This table gives calculated minimum direct gaps of 9 crystals of space group P3m1 that contain chlorine. The calculations were done with HSE06 in VASP 6.6.1. All structures were taken from an earlier relaxation with PBE. The mean atomic masses were not computed but derived from the formulas.

```
crystal     minimum direct gap (eV)  mean atomic mass (u)
Au2BrCl                        1.11                127.32
Li2CuBr2Cl                     3.61                 45.45
CdHgPCl                        0.16                 94.86
NaCuCl2                        2.81                 39.36
Na2CuBr2Cl                     3.21                 50.80
CuAgCl2                        2.05                 60.58
Cu2BrCl                        2.18                 60.61
Mg2PCl                         2.58                 28.76
CuAg2Br2Cl                     1.78                 79.09
```

Most crystals with a larger minimum direct gap have a lower mean atomic mass, with some exceptions. The trend does not always hold. Li2CuBr2Cl has a larger minimum direct gap than Mg2PCl (3.61 eV against 2.58 eV), yet its mean atomic mass is higher: 45.45 u compared with 28.76 u. Li2CuBr2Cl has the largest minimum direct gap in the table (3.61 eV), and CdHgPCl has the smallest minimum direct gap (0.16 eV). Averaged over the 6 crystals that contain copper, the minimum direct gap is 2.61 eV. For the remaining crystals it is 1.28 eV.